Sodium-doped crystals: maximum gap near the Fermi level, distance to the site's neighbours and change in volume per atom

I ran r2SCAN calculations in the unnamed code for 16 sodium-doped crystals, and the table collects the resulting maximum gap near the Fermi level, distance to the site's neighbours and change in volume per atom.

| crystal | crystal structure | defect | max. gap near the Fermi level (eV) | mean distance to neighbours (Å) | change in volume (%) |
|---|---|---|---|---|---|
| TaNO | C2/m | Na-doped, cell of 48 atoms | 1.3 | 2.524 | 3.478 |
| SrTiO3 | I4/mcm | Na-doped, cell of 40 atoms | 2.3 | 2.142 | 2.962 |
| SiN2 | Pa-3 | Na-doped, cell of 48 atoms | 5.1 | 2.123 | 2.610 |
| Si3N4 | P31c | Na-doped, cell of 56 atoms | 4.3 | 2.077 | 2.520 |
| HfO2 | P2_1/c | Na-doped, cell of 24 atoms | 3.8 | 2.314 | 2.068 |
| LiInTe2 | I-42d | Na-doped, cell of 32 atoms | 1.9 | 2.969 | 2.048 |
| ZnS | wurtzite | Na-doped, cell of 36 atoms | 2.7 | 2.574 | 1.615 |
| MgGeO3 | R-3 | Na-doped, cell of 40 atoms | 4.7 | 2.226 | 1.605 |
| ZnTe | wurtzite | Na-doped, cell of 36 atoms | 1.8 | 2.884 | 1.564 |
| Mg2PN3 | Cmc2_1 | Na-doped, cell of 48 atoms | 4.2 | 2.275 | 1.004 |
| CaMoO4 | I4_1/a | Na-doped, cell of 48 atoms | 3.7 | 2.505 | 0.155 |
| Sc4C3 | I-43d | Na-doped, cell of 28 atoms | 0.6 | 2.452 | 0.002 |
| CaGa2O4 | spinel | Na-doped, cell of 28 atoms | 3.2 | 2.164 | -0.638 |
| SrO2 | Cmcm | Na-doped, cell of 48 atoms | 2.9 | 2.550 | -0.655 |
| PbTe | rock salt | Na-doped, cell of 32 atoms | 1.0 | 3.258 | -1.169 |
| BaCuSi2P3 | P2_1/m | Na-doped, cell of 42 atoms | 0.7 | 3.368 | -1.336 |

- The maximum gap near the Fermi level is largest for Na-doped SiN2, with 5.1 eV, and smallest for Na-doped Sc4C3, with 0.6 eV.
- On the whole, the distance to the site's neighbours goes down as the maximum gap near the Fermi level goes up: where the maximum gap near the Fermi level is larger, the distance to the site's neighbours is usually smaller.
- Na-doped LiInTe2 goes against this. Its maximum gap near the Fermi level is larger than that of Na-doped Sc4C3 (1.9 eV against 0.6 eV), yet its distance to the site's neighbours is larger (2.969 Å against 2.452 Å).
- The mean maximum gap near the Fermi level is 1.6 eV for the 3 crystals that contain tellurium and 3.0 eV for all the others.